Crystals of two elements: volume per atom, longitudinal speed of sound and formation energy

This screening covers 11 crystals of two elements. For each crystal, the volume per atom, longitudinal speed of sound and formation energy were computed at the AM05 level using VASP.

| crystal | structure | volume per atom (Å³) | longitudinal speed of sound (km/s) | formation energy (eV/atom) |
|---|---|---|---|---|
| NaBr | rock salt | 27.0 | 3.3 | −1.586 |
| NaBr | NiAs type | 27.7 | 3.1 | −1.532 |
| NaPt2 | cubic Laves | 17.4 | 4.3 | −0.256 |
| InAu2 | I4/mmm | 18.7 | 3.0 | −0.153 |
| NbW3 | Fm-3m | 16.0 | 5.3 | −0.073 |
| CoPt3 | Cu3Au type | 13.9 | 4.6 | −0.056 |
| GaIr3 | Cu3Au type | 14.0 | 4.8 | −0.037 |
| GeSn | zinc blende | 28.9 | 4.1 | 0.025 |
| InIr3 | Cu3Au type | 15.2 | 4.7 | 0.154 |
| NaCu2 | cubic Laves | 15.2 | 4.6 | 0.187 |
| SnC | zinc blende | 15.9 | 6.1 | 0.768 |

Of all crystals listed, SnC has the highest longitudinal speed of sound (6.1 km/s). InAu2 has the lowest longitudinal speed of sound (3.0 km/s). The longitudinal speed of sound generally increases with the formation energy. This holds for most, though not necessarily all, of the crystals.

An example against the trend is NaCu2. Its formation energy of 0.187 eV/atom exceeds the −0.073 eV/atom of NbW3. Its longitudinal speed of sound of 4.6 km/s is nonetheless lower than that of NbW3, which is 5.3 km/s. Another exception is found for InAu2 and NaBr (rock salt). The formation energy of InAu2 is higher, at −0.153 eV/atom compared with −1.586 eV/atom for NaBr (rock salt). Yet the longitudinal speed of sound of InAu2 is lower, at 3.0 km/s compared with 3.3 km/s. Averaged over the 4 crystals that contain sodium, the longitudinal speed of sound is 3.8 km/s. Averaged over the rest, it is 4.7 km/s.